## Point defects in crystals that contain chromium and their calculated maximum shift of a host atom, defect formation energy, density of states near the Fermi level and outward shift of the neighbours

The following table summarizes the maximum shift of a host atom, defect formation energy, density of states near the Fermi level and outward shift of the neighbours of 8 point defects in crystals that contain chromium, as calculated with VASP 6.6.1 at the PBEsol level.

```
crystal     crystal structure                                                       defect  max. shift of a host atom (Å)  defect formation energy (eV)  DOS within 0.4 eV of the Fermi level (states/eV per atom)  mean outward shift of neighbours (Å)
Cr2CoNiSb2                R3m  Co-on-Cr antisite (next to 1 Co and 3 Ni), cell of 24 atoms                           0.06                         0.304                                                        1.0                                -0.052
Cr6CdGe                  Pm-3                          Ge-on-Cd antisite, cell of 32 atoms                           0.07                        -2.777                                                        0.8                                -0.069
MnCrB2                   Amm2                          Mn-on-Cr antisite, cell of 24 atoms                           0.02                         0.075                                                        0.8                                -0.009
Cr3Si                   Pm-3n                                 Cr vacancy, cell of 31 atoms                           0.07                         2.079                                                        0.7                                -0.021
CrB2                   P6/mmm                                 Cr vacancy, cell of 23 atoms                           0.04                        -0.036                                                        0.6                                -0.037
CrCS                   Pmn2_1                                 Cr vacancy, cell of 23 atoms                           0.38                         2.427                                                        0.6                                 0.228
CrMoC2                  P-3m1                          Mo-on-Cr antisite, cell of 36 atoms                           0.06                         0.218                                                        0.4                                 0.057
CrWB8                    C2/m                    B vacancy (site 3 of 4), cell of 29 atoms                           0.20                         2.403                                                        0.2                                 0.037
```

In most cases, the maximum shift of a host atom is larger where the defect formation energy is higher. Contrary to this tendency, the Co-on-Cr antisite in Cr2CoNiSb2 has a higher defect formation energy than the Ge-on-Cd antisite in Cr6CdGe (0.304 eV against -2.777 eV), while its maximum shift of a host atom is smaller (0.06 Å against 0.07 Å). Only neutral defects are treated here. Their energies are referenced to the pure elements, with which atoms are exchanged.